# Computed density, formation energy and mean nearest-neighbour distance of selected crystals of space group P6_3/mmc

For 12 crystals of space group P6_3/mmc, the density, formation energy and mean nearest-neighbour distance were calculated with WC using GPAW 26.7.0. The results are given in the table. The mean atomic mass in the table is determined by the composition alone and is not an output of the calculations.

| crystal | density (g/cm³) | formation energy (eV/atom) | mean nearest-neighbour distance (Å) | mean atomic mass (u) |
|---|---|---|---|---|
| AlP | 2.47 | −0.34 | 2.3464 | 29 |
| ScN | 3.73 | −1.94 | 2.1310 | 29 |
| ScGaO3 | 4.83 | −2.75 | 1.9843 | 33 |
| BaLiPdH3 | 4.93 | −0.49 | 2.0120 | 42 |
| BaNaPdH3 | 4.74 | −0.45 | 2.0295 | 45 |
| GaInO3 | 6.57 | −1.77 | 2.0064 | 47 |
| YCrGe3 | 6.79 | −0.42 | 2.5595 | 72 |
| AlSn | 4.28 | 0.29 | 2.6639 | 73 |
| LaCrGe3 | 7.34 | −0.51 | 2.5971 | 82 |
| HfW3C2 | 15.78 | 0.09 | 2.2757 | 126 |
| AuSn | 9.72 | −0.06 | 2.7368 | 158 |
| PbTe | 6.73 | −0.22 | 3.1316 | 167 |

Among the listed crystals, the mean nearest-neighbour distance is largest for PbTe (3.1316 Å) and smallest for ScGaO3 (1.9843 Å). A higher formation energy is mostly accompanied by a larger mean nearest-neighbour distance in this table. HfW3C2 and LaCrGe3 do not follow this trend. HfW3C2 has the higher formation energy (0.09 eV/atom against −0.51 eV/atom), but its mean nearest-neighbour distance is smaller (2.2757 Å against 2.5971 Å).